# Calculated elastic constant C11, mean nearest-neighbour distance and elastic constant C44 of crystals that contain lithium

The following table summarizes the elastic constant C11, mean nearest-neighbour distance and elastic constant C44 of 10 crystals that contain lithium, as calculated with the unnamed code at the PBEsol level.

| crystal | structure | C11 (GPa) | mean nearest-neighbour distance (Å) | C44 (GPa) |
|---|---|---|---|---|
| Li2NbF6 | P-31m | 94.5 | 1.9918 | 44.2 |
| Li2PbF6 | P321 | 66.0 | 2.0099 | 15.6 |
| LiInSe2 | I4_1/amd | 100.9 | 2.6874 | 25.4 |
| LiLuRhSb | F-43m | 164.1 | 2.8075 | 77.2 |
| LiSbSe2 | I4_1/amd | 142.2 | 2.8053 | 21.4 |
| LiTaO3 | cubic perovskite | 478.6 | 2.1268 | 69.6 |
| Li2ZrF6 | P-31m | 97.8 | 2.0191 | 46.1 |
| LiScRhSb | F-43m | 169.8 | 2.7539 | 85.9 |
| Li2HfF6 | P-31m | 99.3 | 2.0120 | 46.5 |
| LiYRhSb | F-43m | 162.2 | 2.8414 | 68.9 |

Crystals with a larger mean nearest-neighbour distance tend to have a higher elastic constant C11 as well. This tendency does not hold for LiSbSe2 and LiTaO3. Although LiSbSe2 has the larger mean nearest-neighbour distance of the two (2.8053 Å against 2.1268 Å), its elastic constant C11, 142.2 GPa, is lower than that of LiTaO3, 478.6 GPa.